Crystals that contain ruthenium: electron–phonon coupling constant, c-axis phonon-limited resistivity at 300 K and c-axis product of resistivity and mean free path

Here are 11 crystals that contain ruthenium with their electron–phonon coupling constant, c-axis phonon-limited resistivity at 300 K and c-axis product of resistivity and mean free path. These values come from r2SCAN calculations run in the unnamed plane-wave code.

```
crystal	electron–phonon coupling λ	c-axis phonon-limited resistivity at 300 K (μΩ cm)	c-axis product of resistivity and mean free path (×10⁻¹⁶ Ω m²)
AlRu5 (P-62m)	1.05	68	8.522
PtRu2 (P-62m)	0.75	22	4.776
NbRuGe (P-6m2)	0.73	22	6.305
PtRu (WC type)	0.78	21	5.225
Ti3Ru2Mo (P4/mmm)	0.43	18	13.756
RuMoGe (P-6m2)	0.29	16	16.174
RhRu3 (P-6m2)	0.43	11	7.653
NiRu (P4/mmm)	0.53	11	4.543
Al3Cu2Ru (P4/mmm)	0.18	9	23.201
Al3NiRhRu (P4mm)	0.16	8	27.906
IrRu (WC type)	0.47	8	4.782
```

The largest electron–phonon coupling constant in the table belongs to AlRu5 (1.05). The smallest belongs to Al3NiRhRu (0.16). Looking down the columns, crystals with a larger electron–phonon coupling constant usually also show a higher c-axis phonon-limited resistivity at 300 K. IrRu and RuMoGe go against the trend. The electron–phonon coupling constant is larger for IrRu (0.47 versus 0.29), but the c-axis phonon-limited resistivity at 300 K of IrRu (8 μΩ cm) is lower than that of RuMoGe (16 μΩ cm). Likewise, NiRu does not follow the pattern when compared with Ti3Ru2Mo. Its electron–phonon coupling constant is larger, at 0.53 against 0.43, while its c-axis phonon-limited resistivity at 300 K, at 11 μΩ cm, is lower than that of Ti3Ru2Mo, which is 18 μΩ cm.